We calculated the band gap, volume per atom and density of 15 crystals of space group P3m1 with RPBE. The calculations used GPAW. The table gives the results. Measured band gaps are usually larger than those calculated with RPBE. Calculations of this kind cannot confirm that each crystal can be made. Some of them exist only on paper.

| crystal | band gap (eV) | volume per atom (Å³) | density (g/cm³) |
|---|---|---|---|
| ScAlN2 | 3.07 | 12.8 | 3.233 |
| MgZnO2 | 1.76 | 12.7 | 3.984 |
| TiSiC2 | 1.12 | 12.0 | 3.445 |
| ZnCd2SeS2 | 1.10 | 26.1 | 4.598 |
| ZnCdSeS | 0.69 | 25.7 | 4.669 |
| Si5Ge | 0.66 | 21.4 | 2.754 |
| Zn2TeSe | 0.53 | 27.5 | 5.087 |
| Al2SbAs | 0.29 | 27.4 | 3.802 |
| GaInSb2 | 0.00 | 34.3 | 5.187 |
| Ga2BSbP2 | 0.00 | 21.2 | 4.367 |
| Si5C | 0.00 | 17.4 | 2.429 |
| TiInAs2 | 0.00 | 27.9 | 4.642 |
| SiPb3 | 0.00 | 38.2 | 7.060 |
| Ga2SbAs | 0.00 | 27.8 | 5.023 |
| In2SbAs | 0.00 | 33.8 | 5.230 |

The volume per atom largely follows the density. Crystals with a higher density mostly show a larger volume per atom. An exception is MgZnO2. Its density of 3.984 g/cm³ is higher than the 2.754 g/cm³ of Si5Ge. Its volume per atom of 12.7 Å³ is smaller than the 21.4 Å³ of Si5Ge. For a crystal, density equals mean atomic mass over volume per atom. A factor of 1.6605 converts u/Å³ to g/cm³.